## Films that contain magnesium compared by minimum direct gap and electron affinity

The rows hold 6 films that contain magnesium. Their minimum direct gap and electron affinity are calculated values, obtained with AM05 in SIESTA. PBE was used for the relaxation that preceded these calculations.

| crystal | crystal structure | film | minimum direct gap (eV) | electron affinity (eV) |
|---|---|---|---|---|
| Mg5TeSe3S(100) | Imm2 | 4.3 Å | 2.80 | 2.8 |
| MgCdSe2(11-20) | P3m1 | 8.6 Å | 2.22 | 3.9 |
| MgO(110) | zinc blende | 9.8 Å | 3.09 | 2.3 |
| CsMgCl3(11-20) | P6_3/mmc | 11.2 Å | 5.03 | 1.5 |
| MgZnO2(100) | C2/m | 12.9 Å | 2.44 | 2.6 |
| Mg4CdSe5(11-20) | R3m | 4.3 Å | 3.05 | 3.1 |

Sort the rows by electron affinity, and the minimum direct gap mostly falls. One exception is Mg4CdSe5(11-20). Its electron affinity is larger than that of MgZnO2(100), 3.1 eV against 2.6 eV. Yet its minimum direct gap is larger, 3.05 eV against 2.44 eV. The minimum direct gap of CsMgCl3(11-20) is the largest here, at 5.03 eV. That of MgCdSe2(11-20) is the smallest, at 2.22 eV. The crystals that contain selenium, 3 of them, have a mean minimum direct gap of 2.69 eV. For those that do not, it is 3.52 eV.